**Point defects in crystals that contain sulfur, with calculated change in volume per atom, density of states near the Fermi level and distance to the site's neighbours**

Using VASP 6.6.1 and r2SCAN, the change in volume per atom, density of states near the Fermi level and distance to the site's neighbours were calculated for 11 point defects in crystals that contain sulfur. The results are tabulated below.

```
crystal,crystal structure,defect,change in volume (%),DOS within 0.4 eV of the Fermi level (states/eV per atom),mean distance to neighbours (Å)
Co2NiS4,spinel,12.5% P,-0.20,0.557,2.2343
Cu3SbS4,I-42m,"Ge-doped, cell of 32 atoms",-1.99,0.308,2.2663
Rh3Pb2S2,R-3m,"P-doped, cell of 28 atoms",-0.31,0.447,2.2772
CuAsS,Pnma,25% P,-2.50,0.077,2.3018
ReMoTe2S2,Imm2,12.5% P,0.01,0.451,2.3662
Ge3C2S2,P3,"As-doped, cell of 28 atoms",-0.06,0.087,2.3771
Cu3AsS4,P-43m,"Sn-doped, cell of 32 atoms",1.25,0.371,2.4354
TiS,WC type,"Sn-doped, cell of 36 atoms",2.51,0.333,2.6500
Cd4Se3S,Pm-3m,6.25% In,0.29,0.059,2.7768
Hf2S,P6_3/mmc,"I-doped, cell of 24 atoms",2.59,0.487,2.8106
ZrWS4,Pc,12.5% Sb,6.67,0.460,3.0393
```

Taken as a whole, the entries with a larger change in volume per atom also show a larger distance to the site's neighbours in most cases. A case that does not fit is the comparison of Co2NiS4 with 12.5% P (change in volume per atom −0.20 %, distance to the site's neighbours 2.2343 Å) with CuAsS with 25% P (change in volume per atom −2.50 %, distance to the site's neighbours 2.3018 Å), where the larger change in volume per atom is accompanied by a smaller distance to the site's neighbours.